### Worked example on crystals of space group P4/nmm: formation energies

The values in the table were not taken from experiment but calculated with r2SCAN in the unnamed code: they gave the formation energies of 12 crystals of space group P4/nmm. Only the mean atomic mass was independent of the calculations, being fixed by the formula of each crystal.

```
crystal     formation energy (eV/atom)  mean atomic mass (u)
TiAg                             -0.04                  77.9
NaAlGa                           -0.12                  39.9
Ni2AuPdSn2                       -0.15                 109.7
NiSiGe                           -0.21                  53.1
NaAlGe                           -0.26                  40.9
YInPt2Sb                         -0.71                 143.1
ZrInN2                           -0.86                  58.5
LuS2                             -1.83                  79.7
BaCdPF                           -2.05                  74.9
WMoO6                            -2.17                  47.0
LuO2                             -2.93                  69.0
SmClO                            -3.10                  67.3
```

The highest formation energy in the table belonged to TiAg, at -0.04 eV/atom, while SmClO had the lowest formation energy, at -3.10 eV/atom. We found no clear connection between mean atomic mass and formation energy among these crystals.